Band gaps for a set of crystals of space group Fm-3m that contain tin

FLEUR calculations at the PW91 level gave the band gaps of 9 crystals of space group Fm-3m that contain tin shown in the table. The crystal structures had been relaxed with PBEsol before these calculations. The column of mean atomic mass is derived from the formula of each crystal rather than calculated.

\begin{tabular}{lrr}
\hline
crystal & band gap (eV) & mean atomic mass (u) \\
\hline
Ni3Sn & 0.0 & 73.7 \\
Ge3Sn & 0.0 & 84.1 \\
Ag3Sn & 0.0 & 110.6 \\
Cu3Sn & 0.0 & 77.3 \\
Ag2SnBr6 & 0.5 & 90.4 \\
K2SnBr6 & 1.1 & 75.1 \\
Sr2TiSnO6 & 3.2 & 43.8 \\
Sr2HfSnO6 & 4.1 & 56.8 \\
Sr2ZrSnO6 & 4.3 & 48.1 \\
\hline
\end{tabular}

For Sr2TiSnO6 3.2 eV, Sr2ZrSnO6 4.3 eV, Sr2HfSnO6 4.1 eV, where only one element changes down its group, the band gap rises at some steps and falls at others. Crystals with a higher mean atomic mass mostly have a smaller band gap. One exception is Ag2SnBr6. Its mean atomic mass is higher than that of Ni3Sn (90.4 u against 73.7 u), but its band gap, 0.5 eV, is larger than that of Ni3Sn, 0.0 eV. For the 3 crystals that contain oxygen, the mean band gap is 3.9 eV. The rest have a mean of 0.3 eV.